### Minimum direct gaps of crystals of four elements

For 15 crystals of four elements we calculated the minimum direct gaps with PBE in CP2K, and the table collects those values. One thing to keep in mind: the structures were relaxed beforehand with a different method, r2SCAN. The mean atomic mass is set by the formula alone, and the calculations don't enter into it.

```
crystal             mean atomic mass (u)  minimum direct gap (eV)
BaZr2PbO6 (Cmcm)                    62.3                    3.256
RbAlSiO4 (P6_3)                     29.2                    4.824
Mg3Zn3Al4N8 (C2)                    27.2                    2.213
K2TeOF4 (Cmcm)                      37.2                    4.834
Sr2WTeO8 (I-4)                      51.2                    3.312
Hf2SiSnO8 (I-4m2)                   52.6                    3.627
TaNb2PO10 (Pm)                      39.8                    1.623
LaMnSbO (P4/nmm)                    82.9                    0.702
YScAlN3 (Amm2)                      33.8                    0.412
Sr4ZrTi3O12 (Pmmm)                  38.9                    2.107
Tl2SnAs2S6 (P-3)                    79.1                    1.045
BaMgS2O7 (Ama2)                     30.7                    0.625
Ca2WTeO8 (I-4)                      43.3                    3.234
La2Lu2Y2O9 (P3m1)                   63.3                    3.784
Sr2NiTeO6 (C2/m)                    45.8                    1.065
```

So here the minimum direct gap doesn't follow the mean atomic mass in any obvious way.

These calculations do not settle whether the crystals can be made. Some of them have only ever existed on paper.